## Ionisation energy and band gap of films that contain oxygen

Below you will find 7 films that contain oxygen, together with their ionisation energy and band gap. These numbers were calculated using VASP 6.6.1 and vdW-DF-cx. A separate method, PBE, was used to relax the crystal structures before these calculations were run.

```
crystal      crystal structure    film  ionisation energy (eV)  band gap (eV)
MgPbO2(100)             P4/nmm   8.0 Å                   4.500           0.39
Cu2O(111)                Pn-3m  12.5 Å                   4.942           0.45
ZnO(10-10)            wurtzite   5.7 Å                   5.983           1.30
HfSnO4(101)           I4_1/amd   9.7 Å                   6.483           1.90
HfTiO4(010)                 Pc  15.0 Å                   7.364           2.83
SiO2(001)             P4_12_12   5.3 Å                   8.098           3.28
ZrO2(100)             P4_2/nmc   3.6 Å                   6.357           3.60
```

There is a tendency here: the larger the band gap, the higher the ionisation energy. It does not hold for every pair. Compared with HfTiO4(010), ZrO2(100) has the larger band gap (3.60 eV against 2.83 eV), yet its ionisation energy of 6.357 eV is lower than the 7.364 eV of HfTiO4(010). Of the crystals in the table, SiO2(001) has the highest ionisation energy, at 8.098 eV, and MgPbO2(100) has the lowest, at 4.500 eV.